**Results for crystals that contain germanium: basal-plane Drude plasma energy, shear modulus and transverse speed of sound**

The following table summarises basal-plane Drude plasma energy, shear modulus and transverse speed of sound for 8 crystals that contain germanium. The values were computed in the unnamed code at the PBEsol level.

```
crystal    structure  basal-plane Drude plasma energy (eV)  shear modulus (GPa)  transverse speed of sound (km/s)
IrRuSiGe        P4mm                                  6.13                   62                             2.250
BaAuSi2Ge       I4mm                                  5.81                   45                             2.457
PdPtGe         I-4m2                                  5.55                   45                             1.875
LaCd2Ge2       P-3m1                                  4.58                   22                             1.764
BaAlGe         P-6m2                                  3.87                   36                             2.758
Sc2GeTe         R-3m                                  2.82                   42                             2.791
MoSiGe        P4/nmm                                  2.14                  165                             4.614
MoSiGe          I4mm                                  2.11                  168                             4.658
```

A higher basal-plane Drude plasma energy mostly goes with a lower transverse speed of sound. One departure from this is found for IrRuSiGe compared with LaCd2Ge2. The basal-plane Drude plasma energy is higher for IrRuSiGe (6.13 eV against 4.58 eV), but the transverse speed of sound is higher (2.250 km/s against 1.764 km/s). The highest basal-plane Drude plasma energy in the table is found for IrRuSiGe (6.13 eV), the lowest for MoSiGe (I4mm) (2.11 eV).